In this example, 7 crystals of space group Cmcm are compared. Their formation energy and band gap were calculated with vdW-DF-C09, using SIESTA 5.4.2.

```
crystal,formation energy (eV/atom),band gap (eV)
Ag2AuCl3,-0.483,0.3
CdS,-0.598,0.2
ZnS,-0.627,0.3
SnS,-0.701,0.2
LaTe3,-1.103,0.0
SrRuO3,-2.124,0.0
WO3,-2.317,1.1
```

The formation energy ranges from -2.317 eV/atom for WO3 to -0.483 eV/atom for Ag2AuCl3. A clear link between band gap and formation energy is not apparent in this set of crystals. If only the 3 crystals that contain sulfur are considered, a mean formation energy of -0.642 eV/atom is obtained, compared with -1.507 eV/atom for the remaining crystals.